Runs in Quantum ESPRESSO with PBEsol gave the density and lattice parameter a of the 6 crystals of space group Fm-3m that contain iridium listed in the table. Mean atomic masses were taken from the formulas, not from the calculations.

| crystal | density (g/cm³) | a (Å) | mean atomic mass (u) |
|---|---|---|---|
| Cs2LiIrC6N6 | 3.387 | 10.68 | 38.82 |
| Ba2SrIrO6 | 6.972 | 8.53 | 65.05 |
| SrIrPb2O6 | 8.822 | 8.41 | 79.02 |
| NbVIr6 | 19.022 | 7.68 | 162.15 |
| AlIr7 | 20.407 | 7.64 | 171.57 |
| Ir7W | 22.396 | 7.68 | 191.17 |

In most cases, a crystal with a higher density showed a smaller lattice parameter a. Ir7W and AlIr7 were one exception. Although Ir7W had the higher density (22.396 g/cm³, against 20.407 g/cm³ for AlIr7), its lattice parameter a of 7.68 Å was larger than the 7.64 Å of AlIr7.